# Calculated maximum gap near the Fermi level, substitution energy, change in volume per atom and distance to the site's neighbours of point defects in crystals that contain zinc

Below, 13 point defects in crystals that contain zinc are listed together with their maximum gap near the Fermi level, substitution energy, change in volume per atom and distance to the site's neighbours, which were obtained from r2SCAN+D3(BJ) calculations in the unnamed plane-wave code.

```
crystal      crystal structure                      defect  max. gap near the Fermi level (eV)  substitution energy (eV)  change in volume (%)  mean distance to neighbours (Å)
Cu2ZnSnSe4               I-42m  Hf-doped, cell of 40 atoms                                0.28                    -2.167                -0.280                           2.5269
Cu2ZnSnS4                I-42m  Be-doped, cell of 32 atoms                                0.38                    -0.235                -1.918                           2.1521
Zn2In2S5                   R3m  Se-doped, cell of 36 atoms                                0.40                     0.425                 0.632                           2.3323
ZnSnP2                   I-42d  Pt-doped, cell of 40 atoms                                0.46                     1.292                -1.603                           2.3126
MgZnCdO3                  P3m1   N-doped, cell of 36 atoms                                0.58                     5.046                 0.211                           2.1105
ZnGeAs2                  I-42d  Si-doped, cell of 40 atoms                                0.81                    -0.209                -0.478                           2.3624
Zn4BeTe2Se3               Imm2  Ga-doped, cell of 30 atoms                                1.31                     1.553                 1.316                           2.6353
Zn5HgSeS5                 P3m1  Te-doped, cell of 48 atoms                                1.45                     1.335                 1.691                           2.5518
ZnGa2O4                 spinel  As-doped, cell of 28 atoms                                1.46                     4.234                 2.466                           2.1226
MgZnO2                   P-4m2  Sn-doped, cell of 32 atoms                                1.67                     2.206                 3.363                           2.2146
Zn2PN3                  Cmc2_1  Sb-doped, cell of 36 atoms                                1.79                     6.094                 6.688                           2.3020
ZnS                        R3m  As-doped, cell of 30 atoms                                2.33                     2.920                 0.882                           2.3811
CaZnC2O6                   R-3   B-doped, cell of 40 atoms                                4.61                    -0.680                 0.322                           1.3595
```

The highest substitution energy in the table is found for Sb-doped Zn2PN3 (6.094 eV), the lowest for Hf-doped Cu2ZnSnSe4 (-2.167 eV). Crystals with a larger change in volume per atom tend to have a higher substitution energy as well. Against the trend, a larger change in volume per atom is found for Te-doped Zn5HgSeS5 than for N-doped MgZnCdO3 (1.691 % and 0.211 %), whereas the substitution energy of Te-doped Zn5HgSeS5 is lower: 1.335 eV, compared with 5.046 eV. For the 3 entries that contain tin, the mean substitution energy comes to -0.370 eV. The other entries give a mean of 2.292 eV. Neutral defects are considered throughout, with energies referred to the pure elements as the source and sink of the exchanged atoms.